Below are 8 crystals of space group P-6m2 that contain carbon with their elastic constant C33, minimum optical phonon frequency and elastic constant C44. The values come from PBE calculations in VASP. The mean atomic mass is fixed by the formula and is not an output of the calculations.

| crystal | C33 (GPa) | min. optical phonon at Γ (cm⁻¹) | mean atomic mass (u) | C44 (GPa) |
|---|---|---|---|---|
| SiC | 517 | 172.59 | 20.0 | 106.4 |
| TiNbAlC | 277 | 88.05 | 44.9 | 125.0 |
| TiMoCS | 328 | 84.59 | 47.0 | 73.0 |
| Nb3CN2 | 761 | 153.32 | 53.1 | 156.7 |
| Nb2MoCN2 | 712 | 155.32 | 53.6 | 185.3 |
| HfNbC2 | 427 | 150.19 | 73.9 | 145.3 |
| ZrWC2 | 598 | 160.06 | 74.8 | 107.3 |
| Ta2SeC | 472 | 133.51 | 113.2 | 158.5 |

Where the minimum optical phonon frequency is higher, the elastic constant C33 is mostly higher too. SiC and Nb3CN2 go against this: SiC has the higher minimum optical phonon frequency (172.59 cm⁻¹ against 153.32 cm⁻¹), yet its elastic constant C33 is lower (517 GPa against 761 GPa). At 172.59 cm⁻¹, the minimum optical phonon frequency of SiC is the highest in the table. That of TiMoCS, 84.59 cm⁻¹, is the lowest.